**Notes on crystals that contain iron: maximum atomic spin moments**

The following 6 crystals that contain iron were calculated with MS-PBEl. The program was VASP. The table shows their maximum atomic spin moments. Before these calculations, all structures were relaxed with r2SCAN. One column differs in kind. The mean atomic mass follows from the formula and is not a calculated result.

```
crystal	mean atomic mass (u)	max. spin moment of an atom (μB)
AlGaFe2Co4 (P4/nmm)	55.52	2.816
FeGePb (Pbcm)	111.89	2.437
FeGePb (Ima2)	111.89	2.574
FeGePb (P4/mbm)	111.89	2.501
FeGePb (P4_2/mcm)	111.89	2.582
AlInFe2Co4 (P4/nmm)	61.15	2.905
```

Crystals with a larger maximum atomic spin moment tend to have a lower mean atomic mass. The rule is not strict. Compare AlInFe2Co4 and AlGaFe2Co4. The maximum atomic spin moment of AlInFe2Co4 is larger, at 2.905 μB against 2.816 μB. Yet its mean atomic mass is higher: 61.15 u against 55.52 u. At the top of the range lies AlInFe2Co4, with a maximum atomic spin moment of 2.905 μB. At the bottom lies FeGePb (Pbcm), with 2.437 μB.